**Distance to the site's neighbours and change in volume per atom of point defects in crystals that contain lithium**

Calculated values only: distance to the site's neighbours and change in volume per atom of 6 point defects in crystals that contain lithium, obtained with UPET at the PET-MAD-S 1.6 level.

| crystal | crystal structure | defect | mean distance to neighbours (Å) | change in volume (%) |
|---|---|---|---|---|
| LiH | R-3m | Mn-doped, −2.4% biaxial strain in the (111) plane, cell of 54 atoms | 1.673 | -0.596 |
| LiHg | CsCl type | Zr-doped, cell of 32 atoms | 2.945 | 1.964 |
| LiPt2 | cubic Laves | 12.5% Bi | 3.172 | 1.968 |
| LiAl | Fd-3m | 3.12% Zn | 2.666 | -0.547 |
| LiCuAu | Imma | 8.33% Al | 3.037 | -0.178 |
| Ca2LiMg | Heusler | Zr-doped, cell of 32 atoms | 3.233 | -3.125 |

At 3.233 Å, the distance to the site's neighbours of Zr-doped Ca2LiMg is the largest in the set, while Mn-doped LiH sits at the bottom with 1.673 Å. For these entries, distance to the site's neighbours and change in volume per atom appear unrelated. For LiPt2 with 12.5% Bi the distance to the site's neighbours is 3.172 Å and for Zr-doped Ca2LiMg it is 3.233 Å, nearly equal. The change in volume per atom, however, is 1.968 % for LiPt2 with 12.5% Bi and -3.125 % for Zr-doped Ca2LiMg.